Listed are 13 crystals that contain strontium and their volume per atom and density. The calculations used SevenNet-l3i5 and were carried out in SevenNet. The mean atomic mass is not a calculated result. It follows from the chemical formula. These results say nothing about whether each crystal can actually be made. Some are known only from calculations.

```
crystal,structure,volume per atom (Å³),mean atomic mass (u),density (g/cm³)
Sr2HfNbO6,P4/mmm,13.960,54,6.45
SrGa2In2,Imm2,25.878,91,5.86
Ba2SrZr3O9,Amm2,15.223,52,5.67
Sr2FeNiO6,P4/mmm,11.913,39,5.38
Sr4Cu4Se2SOF4,I4mm,17.197,55,5.35
SrSnO3,Imma,13.786,51,6.13
SrZrPd4Si4,P4mm,17.607,72,6.76
Sr2LiLaTi4O12,I4/mmm,12.044,35,4.86
SrCaGe,Pnma,30.977,67,3.58
BaSrTiSnO6,P4mm,13.478,49,6.01
SrGaGe,P-6m2,25.581,77,4.98
Sr2TiMnO6,P4/mmm,11.970,37,5.19
Sr2ZnN2,I4/mmm,19.433,54,4.59
```

The volume per atom does not follow the density in any consistent way here. Density is the mean atomic mass divided by the volume per atom. With the mass in u and the volume in Å³, multiplying by 1.6605 gives g/cm³.